The distance to the site's neighbours and change in volume per atom given below were computed for 9 point defects in crystals that contain arsenic at the CHGNet 0.3.0 level, with the chgnet package used for all runs.

```
crystal     crystal structure                                                             defect  mean distance to neighbours (Å)  change in volume (%)
Ga2InSbAs2               P3m1                                                             25% Cd                           2.8189                   2.5
Na2MgZnAs2              P-4m2  Ag-doped, −2% biaxial strain in the (001) plane, cell of 24 atoms                           2.8082                   0.7
Ga3As2P                  P3m1                 5.56% Bi, +0.5% biaxial strain in the (0001) plane                           2.7066                   1.2
In5SbAs4                I-4m2                                                             20% Sn                           2.7049                   1.1
AlGa4As5                  R3m                                         Sn-doped, cell of 30 atoms                           2.6476                   2.4
GaIn3As4                  R3m                                                           8.33% Zn                           2.4908                  −1.8
Al5GaAs2P4                 Cm                                         Ge-doped, cell of 36 atoms                           2.4843                   0.7
Al3BAs4                   R3m                                         Ga-doped, cell of 32 atoms                           2.4573                  −0.1
BaRh2As2               I4/mmm                                                             10% Ru                           2.4358                  −0.1
```

Distance to the site's neighbours and change in volume per atom follow each other loosely: the crystals with a larger distance to the site's neighbours are mostly those with a larger change in volume per atom. Exceptions exist, such as Ag-doped Na2MgZnAs2 compared with Sn-doped AlGa4As5. The distance to the site's neighbours of Ag-doped Na2MgZnAs2 (2.8082 Å) is larger than that of Sn-doped AlGa4As5 (2.6476 Å), but its change in volume per atom (0.7 %) is smaller than 2.4 %. A mean distance to the site's neighbours of 2.5297 Å is obtained for the 3 crystals that contain aluminium, compared with 2.6609 Å for the others.